Each row gives the minimum optical phonon frequency, elastic constant C11 and elastic constant C12 of one of 8 crystals of three elements, as calculated with PET-OMAD-S in UPET 0.3.1.

```
crystal                min. optical phonon at Γ (cm⁻¹)  C11 (GPa)  C12 (GPa)
TiB12C2 (R-3m)                                  -161.6      448.5     151.43
ScInN2 (P-3m1)                                    77.5      363.9     105.76
CaFe2As2 (I4/mmm)                                152.5      204.8      57.98
ScNiSb (half-Heusler)                            195.0      197.1      63.73
Al2PtRh (P4/mmm)                                 108.2      185.6     223.32
GaIn2P3 (I-4m2)                                   63.0      122.1      30.17
LaZn3Si2 (P6/mmm)                                 67.9      112.7      58.92
MgCdS2 (R3m)                                      57.5       85.9      46.85
```

Minimum optical phonon frequency ranges from -161.6 cm⁻¹ for TiB12C2 to 195.0 cm⁻¹ for ScNiSb. Minimum optical phonon frequency does not follow elastic constant C12 in any clear way across these crystals. The table reports imaginary phonon frequencies as negative values. If one occurs, the structure is not stable in the form considered.